Calculated volume per atom and density of crystals with the fcc structure

The table lists the volume per atom and density of 15 crystals with the fcc structure, calculated with RPBE in the unnamed plane-wave code.

| crystal | volume per atom (Å³) | density (g/cm³) |
|---|---|---|
| Na | 39.51 | 0.97 |
| Y | 33.94 | 4.35 |
| Te | 29.06 | 7.29 |
| Hf | 23.25 | 12.75 |
| Li | 21.04 | 0.55 |
| Se | 21.02 | 6.24 |
| Ag | 18.66 | 9.60 |
| Au | 18.48 | 17.70 |
| Ti | 17.96 | 4.43 |
| W | 16.63 | 18.36 |
| Pd | 15.74 | 11.23 |
| Tc | 14.70 | 10.96 |
| Cr | 12.16 | 7.10 |
| Be | 8.10 | 1.85 |
| B | 5.98 | 3.00 |

The density ranges from 0.55 g/cm³ for Li to 18.36 g/cm³ for W. The density does not follow the volume per atom in any recognisable way within this table. The density of a crystal follows from two quantities, the mean atomic mass and the volume per atom, as their quotient. Expressed in u and Å³, this quotient is multiplied by 1.6605 to obtain g/cm³. Similar volumes per atom, 18.66 Å³ and 18.48 Å³, go with clearly different densities in Ag and Au: 9.60 g/cm³ and 17.70 g/cm³.